This table collects calculated values of Fermi velocity, maximum atomic spin moment, density of states near the Fermi level and degree of spin polarisation near the Fermi level for 9 crystals of three elements. The calculations used SCAN as implemented in GPAW 26.7.0. The crystal structures had been relaxed beforehand with a different method, PBE.

```
crystal  structure  mean Fermi velocity (×10⁵ m/s)  max. spin moment of an atom (μB)  DOS within 0.2 eV of the Fermi level (states/eV per atom)  degree of spin polarisation (%)
KTiS2         R-3m                           2.404                              0.74                                                        0.3                            98.53
MnCrTe2        R3m                           4.211                              4.34                                                        0.4                           100.00
AlCoAg        P3m1                           4.755                              1.61                                                        0.4                            15.27
AlCoCu        P3m1                           4.367                              1.56                                                        0.5                            13.30
V2SeS        P-6m2                           3.176                              2.20                                                        0.5                            13.15
TiGa2Ag    Heusler                           4.627                              0.96                                                        0.6                            35.33
TiAl2Ag    Heusler                           4.439                              1.07                                                        0.6                            26.13
AlCoNi        P3m1                           3.099                              1.66                                                        0.8                            50.54
Co2IrRu     P4/mmm                           3.597                              1.45                                                        1.2                             8.94
```

The Fermi velocity does not follow the maximum atomic spin moment in any evident way. Of all crystals in the table, MnCrTe2 has the largest maximum atomic spin moment, at 4.34 μB. The smallest maximum atomic spin moment belongs to KTiS2, at 0.74 μB.